## Computed quasiparticle mass enhancement and Sommerfeld coefficient of crystals of three elements

For 10 crystals of three elements, the quasiparticle mass enhancement and Sommerfeld coefficient given here were computed at the PBEsol+DMFT level using w2dynamics. The crystal structures used here had previously been relaxed with r2SCAN. The calculations assume a paramagnet at 600 K.

| crystal | structure | mass enhancement | Sommerfeld coefficient γ (mJ/(K²·mol of atoms)) |
|---|---|---|---|
| ZrMoSi | Fmmm | 1.09 | 1.672 |
| NiAu5Sn6 | R-3 | 1.05 | 0.902 |
| Nb3CN2 | Amm2 | 1.06 | 0.573 |
| ZrPdSi | P-62m | 1.01 | 0.740 |
| TaVC2 | P4/mmm | 1.22 | 1.469 |
| ZrTi2O | Cmmm | 1.14 | 1.941 |
| HfMo2C3 | P-3m1 | 1.11 | 1.401 |
| TiNiSi4 | R-3m | 1.13 | 0.935 |
| ScVN2 | R-3m | 1.61 | 1.814 |
| SrNiS3 | P6_3/mmc | 1.05 | 0.788 |

Among the crystals listed, ScVN2 has the largest quasiparticle mass enhancement, at 1.61, while ZrPdSi has the smallest, at 1.01. The Sommerfeld coefficients and quasiparticle mass enhancements broadly follow each other: where the Sommerfeld coefficient is larger, the quasiparticle mass enhancement is mostly larger too. ZrMoSi and TiNiSi4 run counter to this tendency. ZrMoSi has the larger Sommerfeld coefficient of the two, 1.672 mJ/(K²·mol of atoms) against 0.935 mJ/(K²·mol of atoms), but a smaller quasiparticle mass enhancement, 1.09 against 1.13.